Effective electron mass, effective hole mass and band gap in a set of crystals that contain tellurium

The effective electron mass, effective hole mass and band gap shown below were not measured but calculated, with LDA in Quantum ESPRESSO 7.5, for 11 crystals that contain tellurium. For these calculations we started from crystal structures that had been relaxed with PBEsol. The mean atomic mass is listed only for comparison, since it can be found from the formula without any calculation.

\begin{tabular}{lrrrrr}
\hline
crystal & structure & electron mass (mₑ) & hole mass (mₑ) & band gap (eV) & mean atomic mass (u) \\
\hline
MgZn2Cd3Te6 & P31m & 0.08 & 0.2 & 0.91 & 104.82 \\
Mg2ZnCd3Te6 & P31m & 0.09 & 0.2 & 1.08 & 101.40 \\
Zn3Te2Se & I-4m2 & 0.07 & 0.2 & 0.91 & 88.39 \\
ZnCd3Te4 & P-43m & 0.05 & 0.1 & 0.60 & 114.13 \\
BaTe & rock salt & 0.35 & 0.4 & 1.40 & 132.47 \\
Li2AlGaTe4 & I-4 & 0.49 & 0.4 & 1.61 & 77.62 \\
Zn4Te3Se & Pm & 0.08 & 0.2 & 0.69 & 90.41 \\
CdTe & zinc blende & 0.04 & 0.1 & 0.49 & 120.00 \\
MgTe & wurtzite & 0.16 & 0.4 & 2.27 & 75.95 \\
MnCdTe2 & Cm & 1.15 & 0.5 & 0.77 & 105.64 \\
KNaTe & P4/nmm & 0.21 & 0.6 & 1.82 & 63.23 \\
\hline
\end{tabular}

As a rule of thumb for this table, a larger effective electron mass mostly comes with a larger effective hole mass, even if not every pair of crystals follows it. Not every pair follows the trend, however. Li2AlGaTe4 has a larger effective electron mass than KNaTe, with 0.49 mₑ compared with 0.21 mₑ, but its effective hole mass of 0.4 mₑ is smaller than the 0.6 mₑ of KNaTe.

If we separate the crystals that contain zinc from the others, we find a mean effective electron mass of 0.07 mₑ for these 5 and 0.40 mₑ for the remaining ones. Reading down the column, we find that the effective electron mass is largest for MnCdTe2, at 1.15 mₑ, and smallest for CdTe, at 0.04 mₑ. It is common for LDA to underestimate band gaps, so the values here are usually smaller than measured ones.